The table below lists the elastic constant C13 and maximum zone-centre phonon frequency without LO shift of 11 crystals of space group P3m1, as calculated with PET-OMat-S in UPET.

```
crystal,C13 (GPa),"max. phonon at Γ, no LO shift (cm⁻¹)"
SiPb3Se,17,212
ZnPbS2,19,293
AlGa3Sb2As2,21,343
CdHgSnSe3,26,164
CdHgTeS,27,241
Cd3HgSeS3,35,272
MgCd2Se2S,41,261
TiCoNiSi6,79,394
Zn5CoO6,93,531
HfWSi,123,417
NbAl2Co8W,128,397
```

Taken as a whole, the data suggest that a higher maximum zone-centre phonon frequency without LO shift is usually accompanied by a higher elastic constant C13. ZnPbS2 and CdHgTeS illustrate that the relation is not strict: ZnPbS2 has the higher maximum zone-centre phonon frequency without LO shift of the two (293 cm⁻¹ against 241 cm⁻¹), yet the lower elastic constant C13 (19 GPa against 27 GPa). AlGa3Sb2As2 is a further exception when compared with MgCd2Se2S. Its maximum zone-centre phonon frequency without LO shift is higher (343 cm⁻¹, compared with 261 cm⁻¹ for MgCd2Se2S), whereas its elastic constant C13 is lower (21 GPa, compared with 41 GPa). The 3 crystals that contain cobalt have a mean elastic constant C13 of 100 GPa, against 39 GPa for the remaining entries. With 128 GPa, NbAl2Co8W shows the highest elastic constant C13 of the set, while SiPb3Se, with 17 GPa, shows the lowest. Although the maximum zone-centre phonon frequency without LO shift of TiCoNiSi6 (394 cm⁻¹) is close to that of NbAl2Co8W (397 cm⁻¹), their elastic constant C13 values, 79 GPa and 128 GPa, are distinctly different.